## Calculated elastic constant C13, elastic constant C44, density and mean nearest-neighbour distance of crystals of space group I4_1md

The table below gives the elastic constant C13, elastic constant C44, density and mean nearest-neighbour distance of 10 crystals of space group I4_1md, all calculated with MACE-MPA-0 in MACE.

```
crystal  C13 (GPa)  C44 (GPa)  density (g/cm³)  mean nearest-neighbour distance (Å)
TaAs           122        138            12.17                                2.613
TiS            105         78             4.48                                2.479
Ba2O3           51          8             5.48                                2.208
NbAs           116         94             7.98                                2.615
WMoB2          286        253            11.95                                2.100
TaS            189        101            11.63                                2.497
LaTiSi          64         28             4.97                                2.786
VMoB2          156        192             7.21                                2.055
WAs            135         77            13.40                                2.543
NbP            128         98             6.62                                2.519
```

Of the crystals listed, WMoB2 has the highest elastic constant C13, at 286 GPa, and Ba2O3 the lowest, at 51 GPa. There is a general tendency for the elastic constant C13 to be higher in crystals with a higher elastic constant C44. One exception is TaAs: its elastic constant C44 of 138 GPa is higher than the 77 GPa of WAs, but its elastic constant C13, 122 GPa, is lower than that of WAs, 135 GPa.